**The band gap and effective hole mass of crystals that contain silicon**

Listed are 6 crystals that contain silicon with their band gap and effective hole mass, each calculated with TPSS in Quantum ESPRESSO. All structures used here had previously been relaxed with r2SCAN.

| crystal | band gap (eV) | hole mass (mₑ) |
|---|---|---|
| HfSiO4 (I4_1/amd) | 5.689 | 2.3 |
| HfSiO4 (P-3m1) | 4.367 | 1.4 |
| ZnSiN2 (Pna2_1) | 3.436 | 1.2 |
| HfSiS4 (I4_1/amd) | 1.935 | 1.0 |
| TiSiC2 (P3m1) | 1.087 | 0.4 |
| ZrSiC2 (P6_3mc) | 0.745 | 0.2 |

Without exception, the sequence by effective hole mass is also the sequence by band gap. For the 3 crystals that contain hafnium, the band gap averages 3.997 eV. The remaining crystals average 1.756 eV. At the extremes of band gap stand HfSiO4 (I4_1/amd) with 5.689 eV and ZrSiC2 with 0.745 eV.